Computed mean nearest-neighbour distance and effective electron mass for crystals that contain aluminium

For 12 crystals that contain aluminium, we calculated the mean nearest-neighbour distance and effective electron mass with PBE+D3, using GPAW, and the results are collected in the table below. Unlike the other columns, the mean atomic mass comes from the formula rather than from the calculations.

```
crystal        structure  mean nearest-neighbour distance (Å)  electron mass (mₑ)  mean atomic mass (u)
AlBN2              P-6m2                                 1.66                0.81                    16
GaAlP2              P3m1                                 2.38                0.36                    40
Al2InP3             P3m1                                 2.40                0.35                    44
GaAlN2              P3m1                                 1.92                0.23                    31
Al4SbAs3            Amm2                                 2.50                0.13                    57
AlGaIn2S6             R3                                 2.46                0.10                    52
Al3SbAs2            P3m1                                 2.50                0.10                    59
Al2InAs3            P3m1                                 2.49                0.07                    66
Al2InSb3            P3m1                                 2.70                0.05                    89
AlGa2In2As3P2         Cm                                 2.45                0.05                    68
AlGa2InAs4            Pm                                 2.49                0.03                    73
AlGa2InAs4         P-4m2                                 2.50                0.03                    73
```

Among these crystals, Al2InSb3 has the largest mean nearest-neighbour distance at 2.70 Å, while AlBN2 has the smallest at 1.66 Å. There is a broad tendency for the mean atomic mass to be higher in crystals whose mean nearest-neighbour distance is larger.

An exception is Al4SbAs3: its mean nearest-neighbour distance is larger than that of AlGa2In2As3P2 (2.50 Å against 2.45 Å), yet its mean atomic mass is lower (57 u against 68 u). Another case that runs against the trend involves Al3SbAs2 and AlGa2InAs4 (Pm). Although the mean nearest-neighbour distance of Al3SbAs2 is larger (2.50 Å versus 2.49 Å), its mean atomic mass (59 u) is lower than that of AlGa2InAs4 (Pm) (73 u). The mean nearest-neighbour distance grows steadily along Al2InP3 2.40 Å, Al2InAs3 2.49 Å, Al2InSb3 2.70 Å, in which only one element changes, each time to the next member down its group.